# The minimum direct gap, lattice parameter a, electronic permittivity and minimum optical phonon frequency of crystals of space group Cmmm that contain fluorine from calculation

The calculations used PBEsol as implemented in the unnamed code. They were carried out for 6 crystals of space group Cmmm that contain fluorine. The table gives the resulting minimum direct gap, lattice parameter a, electronic permittivity and minimum optical phonon frequency.

| crystal | minimum direct gap (eV) | a (Å) | electronic relative permittivity | min. optical phonon at Γ (cm⁻¹) |
|---|---|---|---|---|
| RbKAl2F8 | 7.1 | 7.20 | 2.1 | -34.0 |
| YSc2F9 | 6.4 | 5.83 | 2.2 | -62.1 |
| LaSc2F9 | 6.2 | 5.96 | 2.2 | -159.4 |
| LuSc2F9 | 5.6 | 5.79 | 2.2 | 16.4 |
| Sc2InF9 | 5.9 | 5.74 | 2.2 | 64.8 |
| Sc2BiF9 | 4.6 | 5.90 | 2.4 | -152.1 |

The minimum optical phonon frequency and the lattice parameter a tend to move in opposite directions. This holds for most entries. An exception appears with RbKAl2F8 and Sc2BiF9. With -34.0 cm⁻¹, RbKAl2F8 has the higher minimum optical phonon frequency, while Sc2BiF9 has -152.1 cm⁻¹. The lattice parameter a of RbKAl2F8, 7.20 Å, is larger than the 5.90 Å of Sc2BiF9. No crystal in the table exceeds the lattice parameter a of RbKAl2F8, which is 7.20 Å. None falls below that of Sc2InF9, which is 5.74 Å. Negative entries in the phonon table stand for imaginary frequencies. An imaginary frequency means that the structure is not stable in this form.